### Table of distance to the site's neighbours and change in volume per atom for point defects in crystals that contain silver

The table holds calculated distance to the site's neighbours and change in volume per atom. It covers 6 point defects in crystals that contain silver. The method is TPSS, and the program is VASP.

| crystal | crystal structure | defect | mean distance to neighbours (Å) | change in volume (%) |
|---|---|---|---|---|
| AgO | P4_2/mmc | 25% Li | 2.04 | -9.3 |
| Ag | P6_3/mmc | 25% Pt | 2.85 | -3.8 |
| Ag3Sn | Pmmn | 16.7% Zn | 2.96 | -0.9 |
| AgAuPd2Sn2 | P-3m1 | Hg-doped, cell of 36 atoms | 3.04 | 0.8 |
| CuAg4AuSn4 | Pm | 25% Pb | 3.17 | 1.7 |
| Cu3Ag3Sn2 | Pm | 16.7% Cd | 2.96 | 2.2 |

The change in volume per atom ranges from -9.3 % for AgO with 25% Li to 2.2 % for Cu3Ag3Sn2 with 16.7% Cd. A larger change in volume per atom tends to go with a larger distance to the site's neighbours. Cu3Ag3Sn2 with 16.7% Cd and Hg-doped AgAuPd2Sn2 are one exception to this. The change in volume per atom of Cu3Ag3Sn2 with 16.7% Cd is larger (2.2 % against 0.8 %). Its distance to the site's neighbours is smaller (2.96 Å against 3.04 Å).